With MS2 in GPAW, the volume per atom, net spin moment per atom and density were calculated for 6 crystals of two elements. The table collects the results.

```
crystal   structure  volume per atom (Å³)  net moment per atom (μB)  density (g/cm³)
MnGa4         Im-3m                  17.0                      0.00              6.5
GaNi3    Cu3Au type                  11.0                      0.26              9.3
TiAu      CsCl type                  17.1                      0.53             11.9
NiO       rock salt                   9.2                      1.00              6.8
MnPt3    Cu3Au type                  14.6                      1.10             18.2
MnAu      CsCl type                  16.2                      2.13             12.9
```

Crystals with a larger net spin moment per atom mostly have a higher density as well, though the rule does not hold for every pair. Against this tendency, NiO has a larger net spin moment per atom than GaNi3 (1.00 μB against 0.26 μB) but a lower density (6.8 g/cm³ against 9.3 g/cm³).